Runs in VASP 6.6.1 with r2SCAN gave the formation energy, volume per atom, density and band gap of the 12 crystals that contain yttrium listed in the table.

```
crystal        structure  formation energy (eV/atom)  volume per atom (Å³)  density (g/cm³)  band gap (eV)
Y3InC              Pm-3m                      -0.744                 23.79            5.493            0.0
YAlIn2N4             I-4                      -0.850                 14.71            5.667            1.5
Y2Au2GeSn           P3m1                      -0.911                 22.23            9.501            0.0
YAuSn             P6_3mc                      -0.931                 23.54            9.512            0.0
Y4Pt4GeSn3         P-43m                      -1.104                 23.65            9.156            0.0
LaYRh2As2           Pmm2                      -1.258                 20.99            7.693            0.0
Y2Sc4AlIn3N10         C2                      -1.347                 12.17            5.928            1.6
Na2CaYCuS4         P-42m                      -1.405                 25.23            2.682            1.9
Y2Sc3Al3N8            Cm                      -1.682                 11.46            4.578            1.3
Na2YS2F             Cmmm                      -2.229                 21.82            2.765            1.9
LaYO3              P-6m2                      -3.574                 20.65            4.436            2.2
Y2HfO5              Cmcm                      -3.913                 15.42            5.872            4.7
```

The highest density in the table was found for YAuSn, at 9.512 g/cm³. The lowest density was that of Na2CaYCuS4, at 2.682 g/cm³. The table showed a tendency for the band gap to be smaller in crystals whose density was higher. Against this tendency, the band gap of Y2Sc4AlIn3N10 (1.6 eV) was larger than that of Y3InC (0.0 eV), even though Y2Sc4AlIn3N10 had the higher density (5.928 g/cm³ against 5.493 g/cm³). Y2HfO5 and Y2Sc3Al3N8 also went against the trend. Y2HfO5 had the higher density of the two (5.872 g/cm³ against 4.578 g/cm³), but its band gap was larger, at 4.7 eV against 1.3 eV for Y2Sc3Al3N8. Although the density was almost equal for Y2Sc4AlIn3N10 and Y2HfO5 (5.928 g/cm³, 5.872 g/cm³), the band gap was 1.6 eV for Y2Sc4AlIn3N10 and 4.7 eV for Y2HfO5. Calculations like these do not tell whether a crystal can be made. Some of the crystals listed exist only on paper.